The change in volume per atom and maximum gap near the Fermi level of point defects in crystals that contain tin as calculated

I used the unnamed code with PBEsol to calculate the change in volume per atom and maximum gap near the Fermi level of 12 point defects in crystals that contain tin. The table collects the results.

| crystal | crystal structure | defect | change in volume (%) | max. gap near the Fermi level (eV) |
|---|---|---|---|---|
| SrSnO3 | Imma | 4.17% S | 3.2 | 1.56 |
| Ge3Sn3N8 | C2 | 8.33% Al | 0.3 | 0.52 |
| Sr2SnO4 | Cmce | In-doped, cell of 28 atoms | 1.1 | 2.95 |
| CaSnO3 | R-3 | S-doped, cell of 40 atoms | 2.7 | 2.56 |
| Si6Ge7Sn | C2 | 16.7% B | −5.9 | 0.31 |
| Si2Ge3SnN8 | Pm | S-doped, cell of 28 atoms | 4.3 | 1.74 |
| SnO2 | P4_2/mnm | Ti-doped, cell of 24 atoms | −1.8 | 1.51 |
| BaSnO3 | cubic perovskite | Ga-doped, cell of 40 atoms | −0.9 | 1.00 |
| Zn4SiSnO8 | F-43m | H-doped, cell of 56 atoms | 1.5 | 1.40 |
| CdSiSnO5 | C2/c | In-doped, cell of 32 atoms | 3.7 | 1.62 |
| Ga4SiSnO10 | Amm2 | 5% N | 1.3 | 1.19 |
| Sn2Pb4Te5Se | P3m1 | Ge-doped, cell of 36 atoms | −1.2 | 0.33 |

The maximum gap near the Fermi level of In-doped Sr2SnO4, 2.95 eV, is the largest in the table, and that of Si6Ge7Sn with 16.7% B, 0.31 eV, is the smallest. Where the maximum gap near the Fermi level is larger, the change in volume per atom tends to be larger too. I note In-doped Sr2SnO4 and SrSnO3 with 4.17% S as one departure from the rule. The maximum gap near the Fermi level of In-doped Sr2SnO4 (2.95 eV) is larger than that of SrSnO3 with 4.17% S (1.56 eV), and still its change in volume per atom, 1.1 %, is smaller than 3.2 %. I split the table into the 8 crystals that contain oxygen and the others. The mean maximum gap near the Fermi level is 1.72 eV for the first group and 0.72 eV for the second.